What follows is a table of 18 crystals of space group P-6m2 that contain tellurium together with their density and mean nearest-neighbour distance, each value calculated with PBE+D3(BJ) in GPAW.

```
crystal     density (g/cm³)  mean nearest-neighbour distance (Å)
NaGaTeSe               4.21                                 2.65
Ga2TeS                 4.86                                 2.48
GaInTeSe               5.48                                 2.61
GaAgTeSe               5.73                                 2.53
ZnPbTe2                6.07                                 2.78
ScNbTe2Se2             6.20                                 2.73
ZrWTeS3                6.77                                 2.58
InAuTe2                7.03                                 2.79
NbSbTe4                7.38                                 2.91
Mo2TeSe3               7.45                                 2.56
ZrReTe2S2              7.46                                 2.63
ZrWTe2S2               7.69                                 2.68
TaAlTe4                7.71                                 2.78
PtMoTe2S2              8.15                                 2.58
WMoTe2Se2              8.79                                 2.62
TaTeS                  8.79                                 2.64
TaReTe2S2              9.52                                 2.59
ReTeSe                10.14                                 2.61
```

No clear connection between the density and the mean nearest-neighbour distance can be seen in these results.

Some of these crystals exist only on paper, and calculations like these cannot show whether all of them can be made.